**On the mean nearest-neighbour distance and net spin moment per atom of films with (311) faces**

Collected below are the mean nearest-neighbour distance and net spin moment per atom of 8 films with (311) faces, obtained from PBEsol calculations carried out with the unnamed code.

```
crystal     crystal structure                     film  mean nearest-neighbour distance (Å)  net moment per atom (μB)
GaFe3(311)         Cu3Au type                    5.4 Å                                2.429                     1.806
Co3Rh(311)         Cu3Au type                    5.4 Å                                2.407                     1.598
Ni(311)                   fcc                    9.4 Å                                2.392                     0.663
MoO2(311)            fluorite                    8.9 Å                                1.988                     0.658
AlNi3(311)         Cu3Au type                    6.4 Å                                2.398                     0.164
MnNi3(311)         Cu3Au type                    6.3 Å                                2.398                     1.326
FeNi3(311)         Cu3Au type                    6.3 Å                                2.375                     1.224
CoRh4(311)                  –  11 Å, Co at the surface                                2.546                     0.483
```

The net spin moment per atom gives little indication of the mean nearest-neighbour distance here. The mean nearest-neighbour distance ranges from 1.988 Å for MoO2(311) to 2.546 Å for CoRh4(311).